**Aluminium vacancies: calculated maximum atomic spin moment and maximum gap near the Fermi level**

The maximum atomic spin moment and maximum gap near the Fermi level of 9 aluminium vacancies are tabulated below. I obtained them from calculations with PBE, carried out in Quantum ESPRESSO 7.5.

\begin{tabular}{lrrrr}
\hline
crystal & crystal structure & defect & max. spin moment of an atom (μB) & max. gap near the Fermi level (eV) \\
\hline
Al3Ga2InN6 & Cm & Al vacancy (site 2 of 3), cell of 23 atoms & 0.5 & 0.88 \\
Al2AsP & R3m & Al vacancy (next to 4 P), cell of 31 atoms & 0.2 & 1.04 \\
NbAlO4 & Cmmm & Al vacancy, +2\% biaxial strain in the (001) plane, cell of 23 atoms & 0.3 & 1.52 \\
ScAlGa2N4 & P-42m & Al vacancy, cell of 31 atoms & 0.5 & 1.69 \\
AlGa2InO6 & R3 & Al vacancy, cell of 39 atoms & 0.3 & 2.41 \\
Al2Ga2GeO8 & Cm & Al vacancy (6-fold site), cell of 25 atoms & 0.6 & 2.47 \\
AlGa3O6 & R3 & Al vacancy, cell of 39 atoms & 0.4 & 2.78 \\
Al5BN6 & R3 & Al vacancy (site 2 of 3), cell of 47 atoms & 0.4 & 3.19 \\
Al3GaO6 & R3 & Al vacancy (site 2 of 3), cell of 39 atoms & 0.4 & 4.17 \\
\hline
\end{tabular}

The maximum gap near the Fermi level ranges from 0.88 eV for the Al vacancy in Al3Ga2InN6 to 4.17 eV for the Al vacancy in Al3GaO6. Maximum atomic spin moment and maximum gap near the Fermi level do not appear to be related in any obvious way here. Taking only the 5 crystals that contain oxygen, I get a mean maximum gap near the Fermi level of 2.67 eV, compared with 1.70 eV for all other entries.